# Exercise: comparing change in volume per atom and distance to the site's neighbours across phosphorus-doped crystals that contain selenium

The values in the table are not measured but calculated: change in volume per atom and distance to the site's neighbours for 7 phosphorus-doped crystals that contain selenium, obtained with SevenNet-l3i5+D3(BJ) in SevenNet.

| crystal | crystal structure | defect | change in volume (%) | mean distance to neighbours (Å) |
|---|---|---|---|---|
| Sn2Se3S | P3m1 | P-doped, cell of 24 atoms | -1.574 | 2.59 |
| Sb4Se3SI4 | Pm | P-doped, cell of 24 atoms | -1.385 | 2.61 |
| Ga4Te2SeS | P3m1 | P-doped, cell of 32 atoms | -0.152 | 2.37 |
| Mo2Se3S | P-6m2 | P-doped, cell of 36 atoms | 0.192 | 2.43 |
| SnSeS | P3m1 | P-doped, cell of 27 atoms | -0.735 | 2.58 |
| WMoSe4 | P-6m2 | P-doped, cell of 24 atoms | -0.651 | 2.42 |
| WSe2 | P6_3/mmc | P-doped, cell of 24 atoms | -0.506 | 2.42 |

Looking down the change in volume per atom column, the largest value belongs to P-doped Mo2Se3S (0.192 %) and the smallest to P-doped Sn2Se3S (-1.574 %). Here the distance to the site's neighbours and the change in volume per atom tend to move in opposite directions. A case that runs against it is P-doped Mo2Se3S, whose distance to the site's neighbours of 2.43 Å exceeds the 2.42 Å of P-doped WMoSe4, while its change in volume per atom of 0.192 % is larger than the value for P-doped WMoSe4, -0.651 %.